### Calculated maximum gap near the Fermi level and maximum atomic spin moment of point defects in crystals that contain oxygen

Here we look at 8 point defects in crystals that contain oxygen. For each of them the table gives the maximum gap near the Fermi level and maximum atomic spin moment, calculated with AK13 in VASP 6.6.1. Before these calculations, the structures had been relaxed with another method, r2SCAN.

| crystal | crystal structure | defect | max. gap near the Fermi level (eV) | max. spin moment of an atom (μB) |
|---|---|---|---|---|
| Al2O3 | R-3c | Li-doped, cell of 40 atoms | 7.6 | 0.25 |
| SiO2 | P3_221 | 16.7% Au | 4.0 | 0.27 |
| HfO2 | Pca2_1 | H-doped, cell of 24 atoms | 3.1 | 0.25 |
| LiNbO3 | R3c | Hf-doped, cell of 40 atoms | 2.9 | 0.48 |
| BaTiO3 | P4mm | 25% Mg | 2.7 | 0.18 |
| AlCuO2 | P6_3/mmc | P-doped, cell of 32 atoms | 1.6 | 0.31 |
| InGaZnO4 | R3m | Au-doped, cell of 28 atoms | 0.8 | 0.86 |
| Mn3WO6 | R-3 | Mo-doped, cell of 40 atoms | 0.8 | 4.58 |

There is a tendency in the table for the maximum atomic spin moment to be smaller where the maximum gap near the Fermi level is larger. The tendency is not without exceptions. Compare SiO2 with 16.7% Au with BaTiO3 with 25% Mg: the maximum gap near the Fermi level of SiO2 with 16.7% Au, 4.0 eV, is larger than the 2.7 eV of BaTiO3 with 25% Mg, and yet the maximum atomic spin moment of SiO2 with 16.7% Au, 0.27 μB, is larger than that of BaTiO3 with 25% Mg, 0.18 μB.